# Table of formation energy and volume per atom for crystals that contain cobalt

The table lists the formation energy and volume per atom of 15 crystals that contain cobalt. All values were calculated with PBE in CP2K 2026.2. Whether all of these crystals can be made is not shown by calculations of this kind. Some exist only on paper.

```
crystal               formation energy (eV/atom)  volume per atom (Å³)
Al3CoCu2 (Fmm2)                          -0.0792                13.887
Ga2CoCu (Pmn2_1)                         -0.0918                13.374
V2CoRuGe2 (Pmn2_1)                       -0.1952                13.898
ZrCo5RuGe6 (Cmm2)                        -0.2267                13.872
AlCo2W (P4/mmm)                          -0.2399                12.295
Co2SiGe (P2_1)                           -0.2800                11.686
CaMgAl8Co2 (Cmmm)                        -0.2819                17.928
CoPtGe2 (Pmc2_1)                         -0.3098                15.156
HfTa2NbAl2Co6 (P3m1)                     -0.3241                13.476
Co3NiSi8 (Pmmm)                          -0.3891                12.907
Nb4CoP (P4/mcc)                          -0.4344                15.822
CoPt3Si8 (Pmmm)                          -0.4434                15.385
Co2NiPtSi4 (Pm)                          -0.5197                12.795
Al2CoNi (P4/mmm)                         -0.6099                11.853
Lu3CoPt2Bi3 (Imm2)                       -0.7211                24.075
```

Compare the volume per atom with the formation energy. No clear pattern appears.